For 8 crystals of space group C222 that contain phosphorus, the lattice parameter a and lattice parameter b were calculated with CP2K at the LDA level. The results are given in the table.

| crystal | a (Å) | b (Å) |
|---|---|---|
| In6SbAsP4 | 5.977 | 17.929 |
| AlGaIn4As2P4 | 5.754 | 17.346 |
| Ga6AsP5 | 5.439 | 16.308 |
| Al5InP6 | 5.495 | 16.470 |
| Al4Ga2As4PN | 5.390 | 15.906 |
| In6AsP5 | 5.875 | 17.613 |
| Al6SbAs4P | 5.678 | 16.996 |
| Al6AsP5 | 5.463 | 16.381 |

When sorted by the lattice parameter a, the crystals appear in exactly the same order as when sorted by the lattice parameter b, without exception.